The table lists maximum zone-centre phonon frequency without LO shift, minimum optical phonon frequency, lattice parameter a and minimum direct gap for 9 crystals of space group P3m1. All values were calculated with PBE+D3 in GPAW 26.7.0.

```
crystal  max. phonon at Γ, no LO shift (cm⁻¹)  min. optical phonon at Γ (cm⁻¹)   a (Å)  minimum direct gap (eV)
GaAlN2                                  711.9                           180.19  3.1784                    2.693
Al4Se3S                                 465.7                            21.57  3.7118                    2.120
Ga2AsP                                  353.8                            61.89  3.9591                    0.784
ZnCdTe2                                 173.4                            30.41  4.4317                    0.780
Cd2SeS                                  262.2                            35.14  4.2226                    0.758
ZnCdSe2                                 211.5                            38.06  4.1356                    0.737
GaAlAs2                                 353.0                            60.65  4.0301                    0.700
ZnSiN2                                  999.9                           160.12  3.0560                    0.694
Ga4Te3S                                 291.4                            17.22  4.0113                    0.555
```

- Mostly, the maximum zone-centre phonon frequency without LO shift is lower in crystals whose lattice parameter a is larger.
- The tendency does not always hold. For Cd2SeS, the lattice parameter a is larger than for ZnCdSe2 (4.2226 Å against 4.1356 Å), and still its maximum zone-centre phonon frequency without LO shift is higher (262.2 cm⁻¹ against 211.5 cm⁻¹).
- Split the table into the 3 crystals that contain cadmium and the rest. The mean maximum zone-centre phonon frequency without LO shift is 215.7 cm⁻¹ in the first group and 529.3 cm⁻¹ in the second.